Formation energy, volume per atom and minimum direct gap, computed for crystals of space group Pnma

This table contains 10 crystals of space group Pnma with their formation energy, volume per atom and minimum direct gap, calculated with LDA in SIESTA.

```
crystal  formation energy (eV/atom)  volume per atom (Å³)  minimum direct gap (eV)
SrF2                          -4.37                  13.8                      7.4
NaMgF3                        -3.68                  10.7                      7.1
Li3PO4                        -2.68                   9.5                      6.0
LiZnF3                        -2.82                   9.7                      4.4
NaZnF3                        -2.78                  11.0                      4.2
Li3VO4                        -2.70                  10.3                      3.9
SrCaO2                        -3.28                  15.0                      3.1
MgGeO3                        -2.39                   9.2                      2.9
CdTiO3                        -2.71                  10.6                      2.2
ZnAgF3                        -1.97                  11.8                      1.3
```

Of all entries, SrF2 has the largest minimum direct gap, at 7.4 eV, and ZnAgF3 the smallest, at 1.3 eV. The data show a general tendency for minimum direct gap to fall as formation energy rises. Li3PO4 and SrCaO2 do not follow this tendency. The formation energy of Li3PO4 is higher (-2.68 eV/atom vs. -3.28 eV/atom), yet its minimum direct gap is larger than that of SrCaO2 (6.0 eV vs. 3.1 eV). With formation energy values of -2.68 eV/atom and -2.71 eV/atom, Li3PO4 and CdTiO3 are close in formation energy. Their minimum direct gap differs clearly: 6.0 eV against 2.2 eV.